We calculate the volume per atom, maximum atomic spin moment and formation energy of 9 crystals that contain nickel. We use PBE and run the calculations in VASP. The table below shows the results. We list the mean atomic mass for comparison. It comes from the formula, not from the calculations.

```
crystal             mean atomic mass (u)  volume per atom (Å³)  max. spin moment of an atom (μB)  formation energy (eV/atom)
Sc2Ni12P7 (P-6)                     48.1                  11.9                              0.00                      -0.764
CaMn2Ni (C2/m)                      52.2                  16.9                              3.23                       0.143
NiCu2SnS4 (I-42m)                   54.1                  19.4                              0.58                      -0.316
MnFe2Ni3 (Pmma)                     57.1                  11.4                              2.65                      -0.025
Sc2Ga8Ni (P4/mmm)                   64.2                  16.9                              0.00                      -0.462
Lu4Ni13C4 (Cmmm)                    71.9                  12.5                              0.00                      -0.363
Co2Ni2CuPd3 (Pmm2)                  77.3                  12.8                              1.87                       0.012
BaNi4Sb6 (C2/c)                    100.2                  22.5                              0.00                      -0.294
La5In2Ni3 (I2_13)                  110.0                  25.8                              0.00                      -0.363
```

The formation energy and the maximum atomic spin moment tend to rise together. A higher formation energy usually goes with a larger maximum atomic spin moment. An exception is Co2Ni2CuPd3 against MnFe2Ni3: Co2Ni2CuPd3 has the higher formation energy of the two (0.012 eV/atom against -0.025 eV/atom), yet its maximum atomic spin moment of 1.87 μB is smaller than that of MnFe2Ni3 (2.65 μB). The formation energy of CaMn2Ni is 0.143 eV/atom. This is the highest value here. The lowest value belongs to Sc2Ni12P7, at -0.764 eV/atom.